**Crystals of three elements: band gap, transverse speed of sound, bulk modulus and shear modulus**

The table lists band gap, transverse speed of sound, bulk modulus and shear modulus for 10 crystals of three elements. All values were calculated with PBEsol in GPAW. With PBEsol, calculated band gaps tend to be smaller than measured.

| crystal | structure | band gap (eV) | transverse speed of sound (km/s) | bulk modulus (GPa) | shear modulus (GPa) |
|---|---|---|---|---|---|
| TiVN2 | P4/mmm | 0.000 | 5.61 | 327.90 | 186.5 |
| AlOs2Mo | Heusler | 0.000 | 2.89 | 297.87 | 123.4 |
| Li2AlRh | F-43m | 0.000 | 2.96 | 86.11 | 39.3 |
| Al2SbAs | Pmm2 | 0.529 | 2.89 | 60.88 | 33.5 |
| ZnSn3Te4 | Pm-3m | 0.000 | 2.03 | 48.69 | 27.5 |
| In5Sb2As3 | Imm2 | 0.000 | 2.07 | 50.81 | 24.3 |
| Sr3BiP | Pm-3m | 0.000 | 2.27 | 33.13 | 23.2 |
| ZnCd2Se3 | Imm2 | 0.618 | 1.86 | 54.98 | 19.2 |
| CsGeCl3 | cubic perovskite | 0.536 | 2.16 | 31.62 | 17.1 |
| Cs2BrCl | Heusler | 4.813 | 1.46 | 17.23 | 9.4 |

The transverse speed of sound of TiVN2 is 5.61 km/s, the highest here. The transverse speed of sound of Cs2BrCl is 1.46 km/s, the lowest here. The shear modulus follows the transverse speed of sound in most cases. A higher transverse speed of sound tends to mean a higher shear modulus. An example that breaks the trend is Sr3BiP, whose transverse speed of sound of 2.27 km/s is higher than the 2.03 km/s of ZnSn3Te4, but whose shear modulus of 23.2 GPa is lower than the 27.5 GPa of ZnSn3Te4.